## Calculated change in volume per atom and maximum gap near the Fermi level of point defects in crystals that contain strontium

The following table collects calculated values of the change in volume per atom and maximum gap near the Fermi level for 15 point defects in crystals that contain strontium. Each value was obtained with PBE, as implemented in VASP 6.6.1.

| crystal | crystal structure | defect | change in volume (%) | max. gap near the Fermi level (eV) |
|---|---|---|---|---|
| Ba2SrZr3O9 | P-3m1 | Cs-doped, cell of 30 atoms | 0.9 | 3.2 |
| BaSr2Ti3O9 | P-3m1 | 16.7% Ni | −1.8 | 1.0 |
| Ba3Na2SrLi2H12 | P-4m2 | Hg-doped, cell of 40 atoms | 3.8 | 1.6 |
| SrCl2 | fluorite | Ba-doped, cell of 24 atoms | 1.8 | 5.2 |
| SrMg2FeH8 | P-3m1 | Bi-doped, cell of 36 atoms | 5.0 | 0.9 |
| BaSrZrTiO6 | F-43m | Ga-doped, cell of 40 atoms | −1.5 | 2.5 |
| BaSr2P2O8 | R-3m | Pb-doped, cell of 26 atoms | 0.9 | 4.0 |
| Sr4Se3S | R-3m | Bi-doped, cell of 32 atoms | 2.8 | 1.3 |
| BaSrO2 | P4/mmm | Cs-doped, cell of 32 atoms | 0.8 | 2.2 |
| SrHfO3 | Imma | Bi-doped, cell of 30 atoms | 0.9 | 3.1 |
| BaSrTi2O6 | Imm2 | V-doped, cell of 40 atoms | −0.7 | 1.6 |
| Sr2LaFeO6 | R-3 | K-doped, cell of 30 atoms | 0.8 | 0.6 |
| Sr2TiSnO6 | I4/m | Ga-doped, cell of 40 atoms | −1.1 | 2.8 |
| BaSrZr2O6 | I-42m | 8.33% N | 0.9 | 2.4 |
| Sr2CaO3 | P-3m1 | 16.7% N, −2.4% biaxial strain in the (0001) plane | 1.8 | 1.6 |

The maximum gap near the Fermi level ranges from 0.6 eV for K-doped Sr2LaFeO6 to 5.2 eV for Ba-doped SrCl2. The maximum gap near the Fermi level and the change in volume per atom appear to vary independently of each other within this set.